Point defects in crystals that contain indium: maximum shift of a host atom and outward shift of the neighbours

The table lists the maximum shift of a host atom and outward shift of the neighbours of 12 point defects in crystals that contain indium, calculated with PBE in CP2K 2026.2.

| crystal | crystal structure | defect | max. shift of a host atom (Å) | mean outward shift of neighbours (Å) |
|---|---|---|---|---|
| AlGaIn2N4 | Cm | In-on-Ga antisite (site 1 of 2), cell of 32 atoms | 0.16 | 0.152 |
| ScAl2InN4 | P2/m | N vacancy (next to 3 Al, 1 In and 2 Sc), cell of 31 atoms | 0.32 | 0.058 |
| AlGaInP3 | P3m1 | Ga-on-Al antisite, cell of 24 atoms | 0.01 | 0.012 |
| GaInAsP | I2_12_12_1 | P-on-Ga antisite, cell of 32 atoms | 0.07 | -0.018 |
| In4As3P | Amm2 | As-on-In antisite (next to 2 As and 2 P), cell of 32 atoms | 0.04 | -0.025 |
| InBi2SbTe6 | – | Te vacancy (next to 4 Bi, 1 In and 1 Sb), sheet, cell of 19 atoms | 0.34 | -0.079 |
| Al3InN4 | Pm-3m | Al-on-In antisite, cell of 32 atoms | 0.12 | -0.123 |
| In4Sb3P | Pmm2 | Sb vacancy (site 1 of 2), cell of 31 atoms | 0.89 | -0.167 |
| AlGaInSb3 | P3m1 | Sb vacancy (next to 3 Al and 1 Ga), cell of 23 atoms | 1.17 | -0.251 |
| InSb | zinc blende | Sb vacancy, cell of 31 atoms | 0.33 | -0.335 |
| Al2GaInSb4 | P3m1 | In vacancy, cell of 31 atoms | 0.45 | -0.383 |
| ScInPN | R3m | In vacancy, cell of 27 atoms | 1.79 | -0.406 |

When we move to crystals whose maximum shift of a host atom is larger, the outward shift of the neighbours mostly becomes smaller. Compare the In-on-Ga antisite in AlGaIn2N4 with the As-on-In antisite in In4As3P: the maximum shift of a host atom is 0.16 Å for the In-on-Ga antisite in AlGaIn2N4 and 0.04 Å for the As-on-In antisite in In4As3P, while the outward shift of the neighbours is 0.152 Å and -0.025 Å. So the crystal with the larger maximum shift of a host atom here has the larger outward shift of the neighbours.